**The defect formation energy, outward shift of the neighbours and maximum shift of a host atom of point defects in crystals that contain germanium**

For 8 point defects in crystals that contain germanium, we calculated the defect formation energy, outward shift of the neighbours and maximum shift of a host atom with SevenNet-l3i5+D3(BJ) in SevenNet 0.13.0, and the results are listed in the table.

```
crystal	crystal structure	defect	defect formation energy (eV)	mean outward shift of neighbours (Å)	max. shift of a host atom (Å)
Si2GeN4	P2_1/m	Si vacancy (site 1 of 2), cell of 27 atoms	11.464	0.1	0.2
YNbGe2O8	I-4	Ge vacancy (site 2 of 2), cell of 23 atoms	10.624	0.1	0.4
SrAlGeH	P3m1	Sr vacancy, cell of 35 atoms	2.997	0.0	0.1
Ge3N4	P6_3/m	Ge vacancy, cell of 27 atoms	9.046	0.0	0.1
GeSeS	I2_12_12_1	Ge-on-S antisite, cell of 36 atoms	0.834	-0.1	0.4
GeSnO4	Cmmm	O vacancy (next to 2 Ge and 1 Sn), cell of 23 atoms	3.689	-0.2	0.8
Si6GeC5	P31m	C-on-Si antisite (site 1 of 3), cell of 36 atoms	3.686	-0.3	0.3
Cs2Ge2Br3Cl3	Cm	Cl vacancy (1-fold site), cell of 29 atoms	2.492	-0.7	0.7
```

If we sort the table by defect formation energy, the Si vacancy in Si2GeN4 comes out on top with 11.464 eV and the Ge-on-S antisite in GeSeS at the bottom with 0.834 eV. On the whole, outward shift of the neighbours and defect formation energy move in the same direction here. Crystals with a larger outward shift of the neighbours mostly show a higher defect formation energy. The tendency does not hold everywhere. Take the Sr vacancy in SrAlGeH and the O vacancy in GeSnO4: the Sr vacancy in SrAlGeH has the larger outward shift of the neighbours, 0.0 Å against -0.2 Å, but its defect formation energy of 2.997 eV is lower than the 3.689 eV of the O vacancy in GeSnO4.

The defects are neutral, and their energies are for atoms exchanged with the pure elements.